For 19 crystals that contain selenium, band gap, density and mean nearest-neighbour distance were calculated with PBEsol using VASP and are tabulated below.

| crystal | band gap (eV) | density (g/cm³) | mean nearest-neighbour distance (Å) |
|---|---|---|---|
| MgCdHg4Se6 (C2) | 0.653 | 7.86 | 2.548 |
| InAs3Se2O4 (Amm2) | 0.000 | 6.34 | 2.213 |
| HfSn3Se8 (Pm-3m) | 0.000 | 6.48 | 2.797 |
| Mg2InCuSe4 (P1) | 0.000 | 4.48 | 2.483 |
| SrTiMnSe4 (Imma) | 0.000 | 4.80 | 2.556 |
| Ge3SnSe2S2 (Pm) | 0.000 | 5.23 | 2.596 |
| BaCoSeO (Cmcm) | 0.000 | 6.13 | 2.267 |
| Cd8Te3Se4S (P3m1) | 0.316 | 5.66 | 2.634 |
| Cu2SiSe3 (Cc) | 0.310 | 5.34 | 2.322 |
| Nb2Se5 (Pmm2) | 0.000 | 5.40 | 2.455 |
| Hg3Se2S (Imm2) | 0.000 | 7.88 | 2.587 |
| BiSbSe3 (Pnma) | 0.749 | 7.01 | 2.731 |
| Mn2NiSe2S (P3m1) | 0.000 | 6.21 | 2.423 |
| AlGaTeSeS (Cc) | 1.819 | 4.21 | 2.375 |
| CaSe3 (Pmm2) | 0.000 | 4.53 | 2.680 |
| InSn2SbSe5 (Cm) | 0.000 | 5.96 | 2.751 |
| TlCd2AgSe4 (I-42m) | 0.000 | 6.25 | 2.620 |
| Mg2Zn3Se4S (R3m) | 1.599 | 4.25 | 2.429 |
| Y3AsSe3 (R3m) | 0.000 | 5.93 | 2.882 |

Here the density says little about the mean nearest-neighbour distance. The mean density is 6.59 g/cm³ among the 3 crystals that contain cadmium and 5.64 g/cm³ among the others.